This table holds calculated maximum gap near the Fermi level, maximum shift of a host atom and outward shift of the neighbours for 14 point defects in crystals that contain antimony. I ran the calculations in VASP 6.6.1 at the r2SCAN level.

| crystal | crystal structure | defect | max. gap near the Fermi level (eV) | max. shift of a host atom (Å) | mean outward shift of neighbours (Å) |
|---|---|---|---|---|---|
| Al4SbAsP2 | R3m | As-on-Al antisite (next to 4 P), cell of 32 atoms | 0.206 | 0.15 | 0.108 |
| Al6Sb3AsP2 | Pmm2 | Al vacancy (site 1 of 6), cell of 23 atoms | 1.019 | 0.13 | 0.074 |
| Al4Sb2AsP | Pm | As-on-P antisite, cell of 32 atoms | 0.875 | 0.07 | 0.063 |
| AlGa4Sb5 | Imm2 | Al-on-Ga antisite (site 1 of 2), cell of 30 atoms | 0.746 | 0.01 | 0.012 |
| Y3Au3Sb4 | I-43d | Y vacancy, cell of 39 atoms | 0.647 | 0.06 | -0.008 |
| GaSb3Te2Se4 | – | Sb vacancy (site 1 of 3), sheet, cell of 19 atoms | 0.269 | 0.26 | -0.021 |
| ZnSb2O4 | P4_2/mbc | O vacancy (next to 2 Sb and 1 Zn), cell of 27 atoms | 1.417 | 0.22 | -0.084 |
| Al5InSb6 | Pm | Al vacancy (site 5 of 5), cell of 23 atoms | 1.040 | 0.20 | -0.111 |
| Na3Sb | P6_3/mmc | Na vacancy (11-fold site), cell of 23 atoms | 1.044 | 0.31 | -0.111 |
| In4Sb3P | Pmm2 | Sb vacancy (site 2 of 2), cell of 31 atoms | 0.527 | 0.72 | -0.112 |
| AlGaIn2Sb4 | P-4m2 | Ga-on-In antisite, cell of 32 atoms | 0.375 | 0.13 | -0.126 |
| Sb4Te3Se3 | C2/m | Te vacancy (3-fold site), cell of 29 atoms | 0.608 | 0.71 | -0.180 |
| AlIn2Sb3 | P3m1 | Al vacancy, cell of 23 atoms | 0.443 | 0.58 | -0.235 |
| AlGaInSb3 | Cm | In vacancy (site 2 of 2), cell of 23 atoms | 0.494 | 0.36 | -0.292 |

The outward shift of the neighbours and the maximum shift of a host atom tend to move in opposite directions, with some exceptions. One deviation concerns the Sb vacancy in GaSb3Te2Se4 and the Ga-on-In antisite in AlGaIn2Sb4: with -0.021 Å against -0.126 Å, the Sb vacancy in GaSb3Te2Se4 has the larger outward shift of the neighbours, yet its maximum shift of a host atom, 0.26 Å, is larger than the 0.13 Å of the Ga-on-In antisite in AlGaIn2Sb4. The same break occurs between the As-on-Al antisite in Al4SbAsP2 and the Y vacancy in Y3Au3Sb4, too. In my data the As-on-Al antisite in Al4SbAsP2 has an outward shift of the neighbours of 0.108 Å and the Y vacancy in Y3Au3Sb4 one of -0.008 Å, so the outward shift of the neighbours of the As-on-Al antisite in Al4SbAsP2 is larger. Even so, the maximum shift of a host atom of the As-on-Al antisite in Al4SbAsP2 comes out at 0.15 Å, which is larger than the 0.06 Å of the Y vacancy in Y3Au3Sb4. Of the crystals listed, the As-on-Al antisite in Al4SbAsP2 has the largest outward shift of the neighbours (0.108 Å) and the In vacancy in AlGaInSb3 the smallest outward shift of the neighbours (-0.292 Å).